In this example, 12 point defects in crystals that contain nitrogen are compared. Their change in volume per atom, density of states near the Fermi level and distance to the site's neighbours were calculated with PBEsol, using the unnamed code.

| crystal | crystal structure | defect | change in volume (%) | DOS within 0.4 eV of the Fermi level (states/eV per atom) | mean distance to neighbours (Å) |
|---|---|---|---|---|---|
| Nb2W2CN3 | Pm | Ti-doped, cell of 24 atoms | -0.394 | 0.113 | 2.199 |
| Ta2NbN3 | P3 | Bi-doped, cell of 36 atoms | 1.748 | 0.137 | 2.277 |
| Hf2Ta3NbN6 | P-6m2 | Ti-doped, cell of 48 atoms | -0.400 | 0.274 | 2.170 |
| Hf4Ti3N7 | R-3m | 3.57% O | 0.104 | 0.343 | 2.264 |
| Zr2HfTi2N5 | Cm | B-doped, cell of 30 atoms | 1.215 | 0.361 | 2.255 |
| Ti3CN2 | Immm | Mn-doped, cell of 30 atoms | -0.985 | 0.370 | 2.091 |
| ZrHf2TiN4 | C2/m | S-doped, cell of 32 atoms | 2.994 | 0.371 | 2.425 |
| ZrNbN2 | P-6m2 | C-doped, cell of 36 atoms | 0.336 | 0.379 | 2.232 |
| TaMoCN | P-6m2 | Cl-doped, cell of 32 atoms | 4.894 | 0.442 | 2.648 |
| Zr3InN2 | P6_3/mmc | O-doped, cell of 36 atoms | -0.113 | 0.453 | 2.313 |
| TaMoN2 | P-6 | V-doped, cell of 36 atoms | -0.815 | 0.487 | 2.089 |
| CrW4N5 | Amm2 | 20% O | 2.851 | 0.523 | 2.224 |

For CrW4N5 with 20% O, the density of states near the Fermi level is highest in the table, at 0.523 states/eV per atom. For Ti-doped Nb2W2CN3, it is lowest, at 0.113 states/eV per atom. A clear link between change in volume per atom and density of states near the Fermi level is not apparent in this set of crystals.